The bulk modulus and mean nearest-neighbour distance shown in the table for 7 crystals that contain magnesium are not measured but computed, using optB88-vdW as implemented in VASP.

| crystal | structure | bulk modulus (GPa) | mean nearest-neighbour distance (Å) |
|---|---|---|---|
| MgPd | CsCl type | 99.82 | 2.74 |
| MgAu | CsCl type | 86.07 | 2.85 |
| MgAg3 | Cu3Au type | 84.17 | 2.93 |
| Mg2AuAs | Heusler | 71.35 | 2.91 |
| MgAg | CsCl type | 67.84 | 2.87 |
| MgPb3 | Cu3Au type | 40.48 | 3.46 |
| LiMgBi | half-Heusler | 32.44 | 2.95 |

MgPd stands out with a bulk modulus of 99.82 GPa, the highest in the table, while the bulk modulus of LiMgBi, at 32.44 GPa, is the lowest. As a tendency, the crystals whose bulk modulus is higher show a smaller mean nearest-neighbour distance, even if a few do not fit. A counterexample is provided by MgAg3, whose bulk modulus of 84.17 GPa is higher than the 67.84 GPa of MgAg, while its mean nearest-neighbour distance (2.93 Å) is nevertheless larger than the 2.87 Å of MgAg.